## Crystals that contain yttrium: effective electron mass and band gap

Here we compare 10 crystals that contain yttrium. For each, the table gives the effective electron mass and band gap. These were calculated with PBEsol, using VASP 6.6.1.

```json
[
  {"crystal": "LaYSc2O6", "structure": "R3", "electron mass (mₑ)": 1.57, "band gap (eV)": 4.10},
  {"crystal": "YAlInN3", "structure": "Imm2", "electron mass (mₑ)": 0.17, "band gap (eV)": 1.37},
  {"crystal": "YScAl2O6", "structure": "Fm-3m", "electron mass (mₑ)": 0.63, "band gap (eV)": 1.74},
  {"crystal": "YIn5N6", "structure": "P-3m1", "electron mass (mₑ)": 0.10, "band gap (eV)": 0.42},
  {"crystal": "YScAl2O6", "structure": "I-42m", "electron mass (mₑ)": 1.04, "band gap (eV)": 3.00},
  {"crystal": "LaYSi2O7", "structure": "C2/m", "electron mass (mₑ)": 0.56, "band gap (eV)": 4.69},
  {"crystal": "YSc4InN6", "structure": "P2/m", "electron mass (mₑ)": 0.24, "band gap (eV)": 0.42},
  {"crystal": "Y2Se2O", "structure": "Pnma", "electron mass (mₑ)": 0.42, "band gap (eV)": 1.58},
  {"crystal": "RbYS2", "structure": "R-3m", "electron mass (mₑ)": 0.53, "band gap (eV)": 2.15},
  {"crystal": "YSc2In2N5", "structure": "C2/c", "electron mass (mₑ)": 0.70, "band gap (eV)": 1.51}
]
```

LaYSc2O6 has the largest effective electron mass here, 1.57 mₑ. YIn5N6 has the smallest, 0.10 mₑ. Crystals with a larger band gap mostly have a larger effective electron mass as well. This is a tendency, not a strict rule. An exception appears with RbYS2 and YSc2In2N5. Of the two, RbYS2 has the larger band gap: 2.15 eV versus 1.51 eV. Its effective electron mass, however, is smaller: 0.53 mₑ versus 0.70 mₑ. The mean effective electron mass is 0.84 mₑ for the 5 crystals that contain oxygen. It is 0.35 mₑ for the others.